Ionisation energy, electron affinity and minimum direct gap across films that contain gallium

Using SIESTA 5.4.2 with vdW-DF-cx, we calculated the ionisation energy, electron affinity and minimum direct gap of 9 films that contain gallium. The table summarises these values. The crystal structures were not relaxed with the same method. That step had already been done with PBEsol.

| crystal | crystal structure | film | ionisation energy (eV) | electron affinity (eV) | minimum direct gap (eV) |
|---|---|---|---|---|---|
| GaInS3(10-10) | R32 | 7.4 Å | 6.2 | 4.75 | 1.5 |
| Al2GaInP4(010) | Cm | 9.8 Å | 5.4 | 4.38 | 1.3 |
| AlGa4P5(11-20) | R3m | 5.8 Å | 5.3 | 4.98 | 0.5 |
| Al2Ga3SbAs4(11-20) | R3m | 4.1 Å | 5.2 | 3.53 | 1.8 |
| Ga2PN(11-20) | R3m | 5.3 Å | 5.1 | 4.39 | 0.7 |
| GaInSbAs(11-20) | P3m1 | 8.6 Å | 4.8 | 3.69 | 1.2 |
| GaIn3As4(010) | Cm | 10.6 Å | 4.8 | 4.00 | 0.8 |
| GaInSb2(11-20) | R3m | 8.9 Å | 4.5 | 3.79 | 1.0 |
| CsGaSe3(010) | P2_1/c | 12.8 Å | 4.1 | 2.15 | 2.0 |

Crystals with a higher ionisation energy mostly have a larger electron affinity as well, although this is a tendency rather than a strict rule. An exception appears with Al2Ga3SbAs4(11-20) and GaIn3As4(010). The electron affinity of Al2Ga3SbAs4(11-20) is smaller (3.53 eV, against 4.00 eV for GaIn3As4(010)), even though Al2Ga3SbAs4(11-20) has the higher ionisation energy (5.2 eV, against 4.8 eV). The ionisation energy ranges from 4.1 eV for CsGaSe3(010) up to 6.2 eV for GaInS3(10-10).